Crystals of four elements: net spin moments per atom

Using r2SCAN in the unnamed code, we calculated the net spin moments per atom of 13 crystals of four elements, and the results are listed below. Before these calculations, the crystal structures were relaxed with PBE. Mean atomic mass needs no calculation of the crystal. It is fixed by the formula.

| crystal | mean atomic mass (u) | net moment per atom (μB) |
|---|---|---|
| FeCoNi4B6 (Cm) | 35 | 0.108 |
| Fe3NiSb3As5 (Pm) | 81 | 0.186 |
| CrCd2Pt2Ru (R3m) | 128 | 0.997 |
| GaInFeO4 (R3m) | 43 | 0.598 |
| MnFe2Co7Pt2 (Pmm2) | 81 | 1.926 |
| Fe3CoNiPt (Amm2) | 80 | 1.931 |
| FeCuC2O6 (R-3) | 24 | 0.500 |
| Tl2FePb2O6 (I4/mmm) | 89 | 0.334 |
| BaMnBiP (I4/mmm) | 108 | 0.000 |
| Co2NiRhP2 (P-62m) | 57 | 0.256 |
| Ca4Mn2Ga2O11 (P4/mmm) | 31 | 0.316 |
| FeAuTeO (Cmme) | 99 | 0.000 |
| Ba2TiRuO6 (Fm-3m) | 52 | 0.200 |

Fe3NiSb3As5 and Fe3CoNiPt have nearly the same mean atomic mass (81 u and 80 u), but their net spin moment per atom differs clearly: 0.186 μB against 1.931 μB. For these crystals, mean atomic mass and net spin moment per atom do not follow each other in any clear way. A mean net spin moment per atom of 1.618 μB applies to the 3 crystals that contain platinum, against 0.250 μB for all other entries.